A look at band gap and maximum zone-centre phonon frequency without LO shift in crystals of space group C2/m

Collected below are 10 crystals of space group C2/m and their band gap and maximum zone-centre phonon frequency without LO shift, each value the result of a PBEsol calculation in VASP 6.6.1.

```
crystal    band gap (eV)  max. phonon at Γ, no LO shift (cm⁻¹)
CaZnO2               2.4                                 512.2
AlWSe4               0.0                                 345.5
YSc2InN4             0.9                                 593.9
Tl2CuAuO2            0.7                                 622.7
LiCu7O4              0.9                                 762.5
Sb2Te2Se             0.0                                 178.2
InAg                 0.0                                 160.9
AgAu6                0.0                                 149.3
InCu7O4              0.3                                 667.1
Y2Si2Se7             0.3                                 424.6
```

- Looking at maximum zone-centre phonon frequency without LO shift alone, LiCu7O4 leads with 762.5 cm⁻¹, and AgAu6 trails with 149.3 cm⁻¹.
- As a rule, maximum zone-centre phonon frequency without LO shift and band gap rise together in this table.
- The tendency has exceptions, among them InCu7O4 and CaZnO2. Although the maximum zone-centre phonon frequency without LO shift of InCu7O4 is higher, at 667.1 cm⁻¹ against 512.2 cm⁻¹, its band gap is smaller: 0.3 eV against 2.4 eV.
- On average, the maximum zone-centre phonon frequency without LO shift comes to 684.1 cm⁻¹ for the 3 crystals that contain copper, and to 337.8 cm⁻¹ for the rest.